### Formation energy, density and mean nearest-neighbour distance of crystals of three elements

The table below gives the formation energy, density and mean nearest-neighbour distance of 9 crystals of three elements. All values were obtained from MACE-MPA-0 calculations carried out in MACE.

\begin{tabular}{lrrrr}
\hline
crystal & structure & formation energy (eV/atom) & density (g/cm³) & mean nearest-neighbour distance (Å) \\
\hline
Fe5CoTe6 & P-3m1 & 0.0292 & 8.34 & 2.593 \\
Al2GaSb3 & I-4m2 & -0.1686 & 4.53 & 2.684 \\
LaZnNi2 & P6\_3/mmc & -0.3441 & 8.06 & 2.648 \\
Mg4As2S & P4/mmm & -0.5952 & 2.98 & 2.647 \\
Al2CoRh & P4/mmm & -0.8266 & 7.11 & 2.517 \\
ZnSnO2 & R-3m & -1.0912 & 6.77 & 2.295 \\
Cd2As2O7 & C2/m & -1.3956 & 5.06 & 1.816 \\
LaLuO3 & C2/m & -3.6329 & 8.12 & 2.254 \\
LuScO3 & P-3m1 & -3.6604 & 7.45 & 2.171 \\
\hline
\end{tabular}

No clear relationship between the density and the mean nearest-neighbour distance is apparent in this table. Of the crystals considered, Fe5CoTe6 has the highest density, at 8.34 g/cm³, whereas Mg4As2S, at 2.98 g/cm³, has the lowest.